Using GPAW with PBE, mean nearest-neighbour distance and formation energy were computed for 11 crystals of three elements, and these values make up the table below. Mean atomic masses need no calculation of this kind, since they follow from the formula.

```
crystal     structure  mean atomic mass (u)  mean nearest-neighbour distance (Å)  formation energy (eV/atom)
SiGeO4          F-43m                 27.45                                 1.65                       −2.04
CrInO3            R3c                 42.96                                 2.02                       −1.70
PdRuSi2        Pmn2_1                 65.91                                 2.43                       −0.60
Al3AsP2            Cc                 36.30                                 2.40                       −0.58
Mo2TeS3          Ima2                 69.28                                 2.42                       −0.52
InCu7O4          P2/m                 51.97                                 1.92                       −0.39
In2TeS           Ima2                 97.32                                 2.83                       −0.34
Li18Si3Sn5       P3m1                 30.87                                 2.69                       −0.31
Ga8Sb3As5          Cm                 81.10                                 2.53                       −0.26
AlIn2Sb3         P3m1                103.65                                 2.77                       −0.13
CuAuTe2          R-3m                128.93                                 2.79                        0.00
```

- Mean nearest-neighbour distance and formation energy tend to move together here, a larger mean nearest-neighbour distance mostly coming with a higher formation energy.
- PdRuSi2 runs against this trend. Its mean nearest-neighbour distance is larger than that of InCu7O4 (2.43 Å against 1.92 Å), yet its formation energy is lower (−0.60 eV/atom against −0.39 eV/atom).
- Reading down the column, In2TeS has the largest mean nearest-neighbour distance, 2.83 Å, and SiGeO4 the smallest, 1.65 Å.